**A table of elastic constant C33, maximum zone-centre phonon frequency without LO shift and elastic constant C12 for crystals of space group I4/mmm**

Using MACE-MPA-0 as implemented in MACE, we computed the elastic constant C33, maximum zone-centre phonon frequency without LO shift and elastic constant C12 of 17 crystals of space group I4/mmm, and the table shows them side by side.

```json
[
  {"crystal": "TiTa2RuPb4O12", "C33 (GPa)": 243, "max. phonon at Γ, no LO shift (cm⁻¹)": 800.2, "C12 (GPa)": 147.56},
  {"crystal": "Sc2CuO4", "C33 (GPa)": 238, "max. phonon at Γ, no LO shift (cm⁻¹)": 664.9, "C12 (GPa)": 188.63},
  {"crystal": "AgPt2BiO4", "C33 (GPa)": 412, "max. phonon at Γ, no LO shift (cm⁻¹)": 579.1, "C12 (GPa)": 140.61},
  {"crystal": "Sc2SeO2", "C33 (GPa)": 145, "max. phonon at Γ, no LO shift (cm⁻¹)": 533.0, "C12 (GPa)": 47.02},
  {"crystal": "YSc2GaN4", "C33 (GPa)": 351, "max. phonon at Γ, no LO shift (cm⁻¹)": 504.6, "C12 (GPa)": 88.65},
  {"crystal": "Zr4NbN5", "C33 (GPa)": 466, "max. phonon at Γ, no LO shift (cm⁻¹)": 481.3, "C12 (GPa)": 235.97},
  {"crystal": "ZrTi2Si2", "C33 (GPa)": 270, "max. phonon at Γ, no LO shift (cm⁻¹)": 477.9, "C12 (GPa)": 139.92},
  {"crystal": "As2SeO2", "C33 (GPa)": 116, "max. phonon at Γ, no LO shift (cm⁻¹)": 471.9, "C12 (GPa)": 127.00},
  {"crystal": "K2PdF4", "C33 (GPa)": 70, "max. phonon at Γ, no LO shift (cm⁻¹)": 448.3, "C12 (GPa)": 22.61},
  {"crystal": "Ta2MoSi6", "C33 (GPa)": 512, "max. phonon at Γ, no LO shift (cm⁻¹)": 378.3, "C12 (GPa)": 157.49},
  {"crystal": "Mn3Ga2Co6Si", "C33 (GPa)": 234, "max. phonon at Γ, no LO shift (cm⁻¹)": 311.7, "C12 (GPa)": 51.56},
  {"crystal": "Fe2CoNi", "C33 (GPa)": 187, "max. phonon at Γ, no LO shift (cm⁻¹)": 222.8, "C12 (GPa)": 107.85},
  {"crystal": "FeCo2Pt2", "C33 (GPa)": 221, "max. phonon at Γ, no LO shift (cm⁻¹)": 213.2, "C12 (GPa)": 127.62},
  {"crystal": "NiAgSn", "C33 (GPa)": 142, "max. phonon at Γ, no LO shift (cm⁻¹)": 174.5, "C12 (GPa)": 51.03},
  {"crystal": "YMnBi2", "C33 (GPa)": 80, "max. phonon at Γ, no LO shift (cm⁻¹)": 172.8, "C12 (GPa)": 48.58},
  {"crystal": "SrMnPbBi", "C33 (GPa)": 42, "max. phonon at Γ, no LO shift (cm⁻¹)": 151.7, "C12 (GPa)": 21.96},
  {"crystal": "Ta2Ag3", "C33 (GPa)": 157, "max. phonon at Γ, no LO shift (cm⁻¹)": 151.2, "C12 (GPa)": 93.46}
]
```

Where the elastic constant C12 is higher, the elastic constant C33 is usually higher too. One pair that goes against it is As2SeO2 and Mn3Ga2Co6Si. Although As2SeO2 has the higher elastic constant C12, 127.00 GPa compared with 51.56 GPa, its elastic constant C33 of 116 GPa is lower than the 234 GPa of Mn3Ga2Co6Si. No other crystal in the table reaches the elastic constant C33 of Ta2MoSi6, 512 GPa, and none falls below that of SrMnPbBi, 42 GPa.